**Calculated formation energy, density and volume per atom of crystals that contain copper**

This table holds 10 crystals that contain copper. For each one it gives the formation energy, density and volume per atom, as calculated with HSE06 in the unnamed code.

```json
[
  {"crystal": "CuGe2As3", "structure": "Cc", "formation energy (eV/atom)": -0.084, "density (g/cm³)": 5.455, "volume per atom (Å³)": 22.00},
  {"crystal": "Zr3Al3Cu2Pd", "structure": "P-62m", "formation energy (eV/atom)": -0.629, "density (g/cm³)": 6.407, "volume per atom (Å³)": 16.94},
  {"crystal": "Cu4Mo", "structure": "I4/m", "formation energy (eV/atom)": 0.418, "density (g/cm³)": 9.194, "volume per atom (Å³)": 12.65},
  {"crystal": "Ga4Cu2P2Se3S", "structure": "C2", "formation energy (eV/atom)": -0.601, "density (g/cm³)": 4.856, "volume per atom (Å³)": 21.00},
  {"crystal": "Cu2ZnSnSe4", "structure": "I-4", "formation energy (eV/atom)": -0.529, "density (g/cm³)": 5.543, "volume per atom (Å³)": 23.48},
  {"crystal": "Cu2GeSe3", "structure": "Cm", "formation energy (eV/atom)": -0.261, "density (g/cm³)": 5.486, "volume per atom (Å³)": 22.03},
  {"crystal": "CuAuO2", "structure": "R-3m", "formation energy (eV/atom)": 0.224, "density (g/cm³)": 8.613, "volume per atom (Å³)": 14.10},
  {"crystal": "CuAuSn", "structure": "I4/mmm", "formation energy (eV/atom)": -0.106, "density (g/cm³)": 11.485, "volume per atom (Å³)": 18.28},
  {"crystal": "Fe7Cu", "structure": "Fm-3m", "formation energy (eV/atom)": 0.061, "density (g/cm³)": 7.403, "volume per atom (Å³)": 12.74},
  {"crystal": "CaCu2Te2", "structure": "P-3m1", "formation energy (eV/atom)": -0.826, "density (g/cm³)": 5.780, "volume per atom (Å³)": 24.27}
]
```

The table shows a trend. When the volume per atom is larger, the formation energy is mostly lower. Among the departures from this tendency is CuGe2As3. Its volume per atom of 22.00 Å³ exceeds the 16.94 Å³ of Zr3Al3Cu2Pd, whereas its formation energy (-0.084 eV/atom) is higher than the -0.629 eV/atom found for Zr3Al3Cu2Pd. CaCu2Te2 has the largest volume per atom in the table, 24.27 Å³. Cu4Mo has the smallest, 12.65 Å³. Split the table in two. The 3 crystals that contain selenium have a mean volume per atom of 22.17 Å³. The remaining ones average 17.28 Å³.